**Films with (001) faces that contain hydrogen compared by electron affinity, ionisation energy and band gap**

The table lists the electron affinity, ionisation energy and band gap of 7 films with (001) faces that contain hydrogen, calculated with r2SCAN in GPAW 26.7.0. Structural relaxation preceded the calculations and was done with PBEsol.

| crystal | crystal structure | film | electron affinity (eV) | ionisation energy (eV) | band gap (eV) |
|---|---|---|---|---|---|
| NaBH4(001) | P4_2/nmc | 8.7 Å | 0.53 | 7.077 | 6.6 |
| KNaH2(001) | – | 11 Å, Na at the surface | 1.20 | 4.608 | 3.4 |
| NaH(001) | rock salt | 7.2 Å | 0.63 | 4.370 | 3.7 |
| Rb2CaH4(001) | I4/mmm | 21.9 Å | 0.60 | 4.238 | 3.6 |
| KH(001) | – | 11 Å, K at the surface | 0.41 | 4.027 | 3.6 |
| RbKH2(001) | – | 11 Å, Rb at the surface | 0.40 | 3.337 | 2.9 |
| CsKH2(001) | – | 11 Å, Cs at the surface | 0.34 | 2.056 | 1.7 |

- No crystal in the table exceeds the ionisation energy of NaBH4(001), which is 7.077 eV, and none falls below that of CsKH2(001), which is 2.056 eV.
- Crystals with a higher ionisation energy tend to have a larger electron affinity.
- The tendency does not hold for NaBH4(001) and NaH(001). The ionisation energy of NaBH4(001), 7.077 eV, is higher than that of NaH(001), 4.370 eV, but its electron affinity, 0.53 eV, is smaller than the 0.63 eV of NaH(001).
- Among the 3 crystals that contain sodium, the ionisation energy averages 5.352 eV, and among the others it averages 3.415 eV.